Films with (001) faces compared by electron affinity, minimum direct gap and ionisation energy

For 10 films with (001) faces we calculated electron affinity, minimum direct gap and ionisation energy with LDA, using SIESTA, and collected the results in the table. Before these calculations, the structures were relaxed with PBEsol.

```
crystal          crystal structure    film  electron affinity (eV)  minimum direct gap (eV)  ionisation energy (eV)
Ta3N5(001)                    Cmcm   5.1 Å                    4.63                      0.7                   5.271
YNbO4(001)                    P2/c   5.3 Å                    3.33                      4.1                   7.414
MgSiO3(001)                   C2/m  11.0 Å                    3.71                      2.6                   6.324
PbTe(001)                rock salt  12.9 Å                    3.74                      1.0                   4.768
TiGeO4(001)                 I4_1/a   5.1 Å                    4.85                      2.8                   7.608
ZrTiO4(001)                   C2/m  14.4 Å                    3.74                      2.7                   6.253
SnO2(001)                 P4_2/mnm   8.0 Å                    6.20                      0.4                   6.564
BaTiAg2Se4(001)               I222  12.6 Å                    4.51                      0.7                   5.237
NaBH4(001)                P4_2/nmc   8.7 Å                    0.87                      6.0                   6.828
ZnWO4(001)                    P2/c   4.9 Å                    4.15                      3.8                   7.964
```

- There is a tendency for the electron affinity to be smaller in crystals whose minimum direct gap is larger.
- TiGeO4(001) and PbTe(001) go against this. The minimum direct gap is 2.8 eV for TiGeO4(001) and 1.0 eV for PbTe(001), while the electron affinity is 4.85 eV for TiGeO4(001) and 3.74 eV for PbTe(001), so TiGeO4(001) has the larger electron affinity despite its larger minimum direct gap.
- Of all entries, NaBH4(001) has the largest minimum direct gap (6.0 eV) and SnO2(001) the smallest minimum direct gap (0.4 eV).